### The mean nearest-neighbour distance and minimum direct gap of sheets that contain sulfur

This table gives calculated mean nearest-neighbour distance and minimum direct gap for 10 sheets that contain sulfur. The method is r2SCAN+D3(BJ), and the program is VASP.

| crystal | form | mean nearest-neighbour distance (Å) | minimum direct gap (eV) |
|---|---|---|---|
| ZrS2 | 5 layers | 2.563 | 1.901 |
| Sc2Te2S | single layer | 2.712 | 0.366 |
| Pt2Sn2SeS7 | 2 layers | 2.452 | 1.733 |
| In2S3 | 3 layers | 2.572 | 1.490 |
| In4Te2SeS | single layer | 2.699 | 1.410 |
| Sn2TeSe2S | single layer | 2.681 | 0.360 |
| Mo2TeSe2S | single layer | 2.494 | 1.463 |
| Ga3In3Se4S2 | 2 layers | 2.472 | 1.744 |
| Zr2Hf3S10 | single layer | 2.543 | 1.551 |
| Hg4TeSO8 | 2 layers | 1.806 | 2.149 |

Sc2Te2S has the largest mean nearest-neighbour distance in the table, 2.712 Å, and Hg4TeSO8 has the smallest, at 1.806 Å. Crystals with a larger mean nearest-neighbour distance mostly have a smaller minimum direct gap. The tendency does not hold for ZrS2 and Pt2Sn2SeS7. The mean nearest-neighbour distance of ZrS2 is larger (2.563 Å against 2.452 Å), but its minimum direct gap is larger (1.901 eV against 1.733 eV). With almost equal mean nearest-neighbour distances (2.712 Å and 2.699 Å), Sc2Te2S and In4Te2SeS still differ clearly in minimum direct gap, at 0.366 eV and 1.410 eV.